**The elastic constant C13, elastic constant C33, formation energy and elastic constant C11 of crystals that contain manganese**

This table gives 7 crystals that contain manganese and their elastic constant C13, elastic constant C33, formation energy and elastic constant C11. All values come from PBEsol calculations run in the unnamed code.

```
crystal	structure	C13 (GPa)	C33 (GPa)	formation energy (eV/atom)	C11 (GPa)
LaMnAs	P4/nmm	63	46	-0.699	148.13
TiMnF6	R-3	9	52	-3.017	34.88
MnInAsSe	R3m	35	80	-0.158	88.67
SrMnTeO6	P312	58	121	-1.892	231.76
SrMnSeO6	P312	60	142	-1.724	252.17
Mn4Co3Ni	P4/mmm	152	295	0.035	304.30
MnFeNi	P3m1	129	559	0.011	534.67
```

Of the crystals in the table, Mn4Co3Ni has the highest formation energy, at 0.035 eV/atom. TiMnF6 has the lowest, at -3.017 eV/atom. The formation energy and the elastic constant C13 tend to rise together. A higher formation energy usually goes with a higher elastic constant C13. MnInAsSe goes against this tendency when set beside SrMnSeO6. Its formation energy is higher (-0.158 eV/atom against -1.724 eV/atom). Its elastic constant C13 is lower (35 GPa against 60 GPa).